### Crystals that contain sulfur: maximum zone-centre phonon frequency without LO shift and Grüneisen parameter

The table below lists the maximum zone-centre phonon frequency without LO shift and Grüneisen parameter of 11 crystals that contain sulfur, all calculated with PBEsol in VASP 6.6.1.

\begin{tabular}{lrrr}
\hline
crystal & structure & max. phonon at Γ, no LO shift (cm⁻¹) & Grüneisen parameter at 300 K \\
\hline
Zn2TeS & P3m1 & 298 & 0.9 \\
CuAsS & Pnma & 366 & 1.0 \\
Zn4Se3S & P-4m2 & 298 & 0.8 \\
MgZn2Se2S & I-4m2 & 339 & 0.7 \\
NiS & R3m & 392 & 1.6 \\
AgGaS2 & I-42d & 350 & 0.7 \\
Zn3CdS4 & Cm & 329 & 0.7 \\
Cd2HgTeS2 & P3m1 & 282 & 0.4 \\
NaBiS2 & R-3m & 253 & 1.6 \\
CdHg2S3 & I-4m2 & 274 & 0.4 \\
KLuS2 & R-3m & 281 & 1.3 \\
\hline
\end{tabular}

Looking at the maximum zone-centre phonon frequency without LO shift, the extremes are NiS at 392 cm⁻¹ and NaBiS2 at 253 cm⁻¹. Sorting by Grüneisen parameter tells little about the maximum zone-centre phonon frequency without LO shift here, as the two do not appear to be related.